**Calculated phonon-limited electron mobility at 300 K, effective hole mass and lattice parameter a of crystals with the half-Heusler structure**

This table holds calculated phonon-limited electron mobility at 300 K, effective hole mass and lattice parameter a of 10 crystals with the half-Heusler structure. Method: r2SCAN, program: VASP 6.6.1. Mobilities combine HSE06 bands (VASP) with GGA electron–phonon couplings (Quantum ESPRESSO).

```
crystal  electron mobility at 300 K (cm²/(V s))  hole mass (mₑ)  a (Å)
LiInC                                   6263.16            0.10  5.375
LiAlC                                    983.00            0.43  4.897
NbRhGe                                   920.83            0.43  5.941
NbInPt                                   794.28            0.22  6.239
TaIrSi                                   605.78            0.68  5.921
TaIrSn                                   384.98            0.68  6.198
HfAlAu                                   365.57            0.94  6.238
ZrRuTe                                   158.71            0.70  6.294
TaTlPt                                   125.81            0.54  6.279
ScPdP                                     60.87            0.22  5.978
```

Crystals with a larger lattice parameter a mostly have a lower phonon-limited electron mobility at 300 K. NbInPt does not fit this trend. Its lattice parameter a is larger than that of ScPdP (6.239 Å against 5.978 Å), yet its phonon-limited electron mobility at 300 K is higher (794.28 cm²/(V s) against 60.87 cm²/(V s)). The lattice parameter a is largest for ZrRuTe, at 6.294 Å, and smallest for LiAlC, at 4.897 Å.